The densities of 8 crystals that contain tungsten were obtained from PBE calculations run in VASP 6.6.1, and the results are tabulated here. The column of mean atomic mass was derived from the formulas alone.

| crystal | structure | density (g/cm³) | mean atomic mass (u) |
|---|---|---|---|
| AuW | NiAs type | 16.2 | 190.41 |
| HfW | WC type | 16.0 | 181.17 |
| WTe | CsCl type | 13.9 | 155.72 |
| Tb4WO | P-3m1 | 9.9 | 139.26 |
| WB5 | P6/mmm | 9.0 | 39.65 |
| WSiGe4 | P-3m1 | 7.8 | 83.74 |
| WSiB3 | cubic perovskite | 7.2 | 48.87 |
| Sc3W | P6_3/mmc | 6.4 | 79.68 |

- The highest density in the table, 16.2 g/cm³, was found for AuW. The lowest, 6.4 g/cm³, was found for Sc3W.
- Where the density was higher, the mean atomic mass was usually higher too.
- The tendency did not hold for WB5 and Sc3W. WB5 had a density of 9.0 g/cm³ and a mean atomic mass of 39.65 u, while Sc3W had 6.4 g/cm³ and 79.68 u, so the higher density came with the lower mean atomic mass.
- Compared with WB5, Sc3W had heavier atoms but a larger volume per atom (20.7 Å³ against 7.3 Å³), and this made it the less dense of the two.